Computed elastic constant C33, formation energy, Poisson's ratio and longitudinal speed of sound for crystals of space group P-4m2

Below are 11 crystals of space group P-4m2 with their elastic constant C33, formation energy, Poisson's ratio and longitudinal speed of sound, each calculated with MACE-MPA-0 using MACE.

<table>
<tr><th>crystal</th><th>C33 (GPa)</th><th>formation energy (eV/atom)</th><th>Poisson's ratio</th><th>longitudinal speed of sound (km/s)</th></tr>
<tr><td>Mn2NCl</td><td>177.25</td><td>-0.294</td><td>0.364</td><td>4.70</td></tr>
<tr><td>TaIr2Mo5</td><td>368.97</td><td>-0.169</td><td>0.358</td><td>5.11</td></tr>
<tr><td>MgFeTe2</td><td>51.77</td><td>-0.273</td><td>0.346</td><td>3.70</td></tr>
<tr><td>In2SbAs</td><td>58.37</td><td>-0.167</td><td>0.322</td><td>3.61</td></tr>
<tr><td>MgZn2HgTe4</td><td>51.83</td><td>-0.504</td><td>0.319</td><td>3.28</td></tr>
<tr><td>TiCo8Mo3</td><td>276.30</td><td>-0.034</td><td>0.315</td><td>5.56</td></tr>
<tr><td>In2Ni2SnSb</td><td>118.53</td><td>-0.152</td><td>0.311</td><td>3.76</td></tr>
<tr><td>Al2SbAs</td><td>88.22</td><td>-0.293</td><td>0.297</td><td>4.98</td></tr>
<tr><td>Cs2K3AgTeO2</td><td>45.96</td><td>-1.031</td><td>0.293</td><td>3.15</td></tr>
<tr><td>MnFeCo2Ni4</td><td>260.15</td><td>-0.063</td><td>0.276</td><td>6.10</td></tr>
<tr><td>Ga2SbAs</td><td>76.61</td><td>-0.232</td><td>0.271</td><td>4.09</td></tr>
</table>

At 0.364, the Poisson's ratio of Mn2NCl is the highest in the table. The lowest Poisson's ratio belongs to Ga2SbAs, with 0.271. The table reveals no clear link between the Poisson's ratio and the elastic constant C33.